### Formation energy, mean nearest-neighbour distance and density of crystals that contain tungsten from calculation

The following table gives formation energy, mean nearest-neighbour distance and density for 17 crystals that contain tungsten. The values were obtained with r2SCAN+rVV10, as implemented in the unnamed plane-wave code.

| crystal | structure | formation energy (eV/atom) | mean nearest-neighbour distance (Å) | density (g/cm³) |
|---|---|---|---|---|
| W2Mo2Te7Se | Pm | −0.23 | 2.715 | 8.3 |
| ReW3Te4Se4 | P3m1 | −0.22 | 2.596 | 9.4 |
| VW3Te4Se4 | P3m1 | −0.39 | 2.591 | 8.6 |
| W4Te3Se3S2 | P3m1 | −0.46 | 2.559 | 9.1 |
| Nb2WMoSe6S2 | Pm | −0.91 | 2.502 | 6.7 |
| Cu4W | I4/m | 0.40 | 2.484 | 11.9 |
| W4Te3S5 | Cm | −0.62 | 2.479 | 8.4 |
| Ni8W | I4/mmm | −0.01 | 2.470 | 11.1 |
| WMoSe6 | Amm2 | −0.03 | 2.385 | 6.4 |
| WS3 | P4/nmm | −0.17 | 2.212 | 4.0 |
| WO2 | fluorite | −1.59 | 2.119 | 12.2 |
| Li2WPbO6 | P4/m | −1.79 | 2.013 | 7.0 |
| Li2TiWO6 | P4/m | −2.60 | 1.981 | 5.4 |
| W2S3O3 | Cmm2 | −1.17 | 1.976 | 4.9 |
| VRu2WO8 | Cmmm | −1.84 | 1.921 | 7.5 |
| WO3 | P6/mmm | −2.27 | 1.897 | 6.5 |
| Re3WO12 | Pmm2 | −1.78 | 1.795 | 8.1 |

Of the crystals listed, W2Mo2Te7Se has the largest mean nearest-neighbour distance (2.715 Å) and Re3WO12 the smallest (1.795 Å). The formation energy and the mean nearest-neighbour distance tend to rise together: a higher formation energy usually comes with a larger mean nearest-neighbour distance. Cu4W and W2Mo2Te7Se run against this tendency. The formation energy is 0.40 eV/atom for Cu4W and −0.23 eV/atom for W2Mo2Te7Se, but the mean nearest-neighbour distance of Cu4W, 2.484 Å, is smaller than that of W2Mo2Te7Se, 2.715 Å. The same holds for Ni8W relative to VW3Te4Se4: the formation energy is higher for Ni8W (−0.01 eV/atom vs. −0.39 eV/atom), whereas the mean nearest-neighbour distance is smaller (2.470 Å vs. 2.591 Å). Whether every crystal listed here can be synthesized is not established by these calculations. Some are known only as hypothetical structures.